The effective hole mass and minimum direct gap of crystals that contain tellurium

The table below holds 14 crystals that contain tellurium. Its columns give the effective hole mass and minimum direct gap. The values come from calculations with r2SCAN in the unnamed plane-wave code. The geometries come from an earlier relaxation with rVV10. Unlike the other columns, the mean atomic mass is not computed. It is taken from the formula.

| crystal | mean atomic mass (u) | hole mass (mₑ) | minimum direct gap (eV) |
|---|---|---|---|
| GeBi2Sb2Te7 (P-3m1) | 135.61 | 0.07 | 0.485 |
| GeBi2Te2Se2 (R3m) | 129.10 | 0.16 | 0.325 |
| GeBiSb3Te7 (P3m1) | 128.34 | 0.06 | 0.386 |
| Ge2BiSbTe5 (P3m1) | 123.78 | 0.08 | 0.545 |
| WMoTe3S (C2/m) | 115.77 | 1.44 | 1.057 |
| YGe2SbTe5 (P3m1) | 110.44 | 0.16 | 0.571 |
| Y2Ge2Te5 (P-3m1) | 106.79 | 0.86 | 1.030 |
| ScGe2SbTe5 (P3m1) | 105.55 | 0.11 | 0.400 |
| Ge4PbTe4S (R3m) | 104.02 | 0.28 | 1.019 |
| Sc2Ge2Te5 (P-3m1) | 97.02 | 0.40 | 0.824 |
| Ge4SnTe4S (R3m) | 95.17 | 0.23 | 0.859 |
| Mo4Te3Se4S (Pm) | 92.88 | 1.09 | 0.860 |
| Ge3SnTeSe3 (Pm) | 87.64 | 0.40 | 0.906 |
| Ga4TeSeS2 (P3m1) | 68.70 | 0.27 | 0.692 |

- The effective hole mass is largest for WMoTe3S (1.44 mₑ). It is smallest for GeBiSb3Te7 (0.06 mₑ).
- A larger minimum direct gap usually means a larger effective hole mass in this table. The link is a tendency, not an exact one.
- One exception is GeBi2Sb2Te7 against GeBi2Te2Se2. GeBi2Sb2Te7 has the larger minimum direct gap (0.485 eV against 0.325 eV). Yet its effective hole mass is smaller: 0.07 mₑ against 0.16 mₑ.
- Among the crystals that contain germanium, 11 in all, the mean effective hole mass is 0.26 mₑ. Among the remaining ones it is 0.93 mₑ.